### Computed minimum direct gaps across crystals of three elements

This brief covers 16 crystals of three elements. Their minimum direct gaps were calculated with PBE, run in CP2K 2026.2. Structures come from an earlier relaxation with PBEsol. Unlike the other columns, the mean atomic mass comes from the formula alone.

| crystal | structure | minimum direct gap (eV) | mean atomic mass (u) |
|---|---|---|---|
| GaAlSb2 | P3m1 | 0.211 | 85 |
| Ba2ZnN2 | I4/mmm | 0.451 | 74 |
| Ga3AlAs4 | R3m | 0.671 | 67 |
| Al2In3N5 | Imm2 | 0.769 | 47 |
| W3SeO12 | Pmm2 | 1.057 | 51 |
| AlBiO4 | P3_221 | 1.461 | 50 |
| Ge2SnC3 | Imm2 | 1.625 | 50 |
| Al3In2N5 | R-3m | 1.921 | 38 |
| Y2SeO2 | I4/mmm | 2.532 | 58 |
| Cs3AlO3 | P2_1/c | 2.599 | 68 |
| ZrSeO | P2_13 | 2.614 | 62 |
| GaAlN2 | Cm | 2.952 | 31 |
| TaAlO4 | Cmc2_1 | 3.261 | 45 |
| LaAlO3 | R-3c | 4.025 | 43 |
| Zr3HfO8 | Pmm2 | 4.325 | 48 |
| NaSi2N3 | Cmc2_1 | 4.435 | 20 |

NaSi2N3 has the largest minimum direct gap (4.435 eV), while GaAlSb2 has the smallest minimum direct gap (0.211 eV). The minimum direct gap and the mean atomic mass broadly run in opposite directions: crystals with a larger minimum direct gap generally have a lower mean atomic mass. For Cs3AlO3 and Al2In3N5 the order is different: Cs3AlO3 has the larger minimum direct gap (2.599 eV versus 0.769 eV), while its mean atomic mass (68 u) is higher than that of Al2In3N5 (47 u).